For 6 point defects in crystals that contain molybdenum, the gap between filled and empty levels and maximum shift of a host atom given below were calculated with GFN1-xTB using tblite 0.8.0.

```
crystal	crystal structure	defect	gap between filled and empty levels (eV)	max. shift of a host atom (Å)
MoSeS	P-6m2	Se-on-Mo antisite (next to 6 S), +0.8% biaxial strain in the (0001) plane, cell of 24 atoms	0.0	0.2
WMoSe4	P-6m2	Cu interstitial, cell of 25 atoms	0.0	0.4
WMoSe2S2	P3m1	O interstitial, cell of 37 atoms	0.2	1.4
W2Mo2SeS7	Cm	Se-on-W antisite (next to 6 S), cell of 24 atoms	0.2	0.1
W3MoS8	Imm2	W vacancy (site 1 of 2), cell of 23 atoms	0.3	0.4
W2MoS6	–	S vacancy (next to 2 Mo and 1 W), sheet, cell of 26 atoms	1.1	0.2
```

The gap between filled and empty levels does not follow the maximum shift of a host atom in any evident manner here.